Here are change in volume per atom and distance to the site's neighbours for 12 point defects in crystals that contain indium. The calculations used r2SCAN and were carried out in the unnamed code.

\begin{tabular}{lrrrr}
\hline
crystal & crystal structure & defect & change in volume (\%) & mean distance to neighbours (Å) \\
\hline
GaInSb2 & R3m & Cd-doped, cell of 32 atoms & -0.442 & 2.764 \\
Ga2In5As7 & R3m & Ge-doped, cell of 42 atoms & 0.729 & 2.569 \\
In3Ni2 & P-3m1 & Au-doped, cell of 30 atoms & 2.035 & 2.855 \\
Ga7InP8 & I-4m2 & As-doped, cell of 32 atoms & 0.706 & 2.447 \\
In & I4/mmm & Hg-doped, cell of 32 atoms & -0.198 & 3.324 \\
La2ScInO6 & P2\_1/c & Zr-doped, cell of 40 atoms & 0.202 & 2.115 \\
KInP2S7 & C2 & Si-doped, cell of 33 atoms & 0.473 & 2.129 \\
InAgS2 & I-42d & Cd-doped, cell of 32 atoms & -0.302 & 2.529 \\
LiInSe2 & I4\_1/amd & Sb-doped, cell of 32 atoms & 1.627 & 2.976 \\
InP & zinc blende & Er-doped, cell of 32 atoms & 1.216 & 2.677 \\
AlGaInSb3 & Cm & Ge-doped, cell of 36 atoms & -1.221 & 2.546 \\
AlInIr6 & P4/mmm & Pd-doped, cell of 32 atoms & 0.126 & 2.804 \\
\hline
\end{tabular}

The change in volume per atom ranges from −1.221 % for Ge-doped AlGaInSb3 to 2.035 % for Au-doped In3Ni2. The change in volume per atom does not follow the distance to the site's neighbours in any clear way here. Ge-doped Ga2In5As7 and Ge-doped AlGaInSb3 are close in distance to the site's neighbours (2.569 Å and 2.546 Å). They are far apart in change in volume per atom (0.729 % and −1.221 %).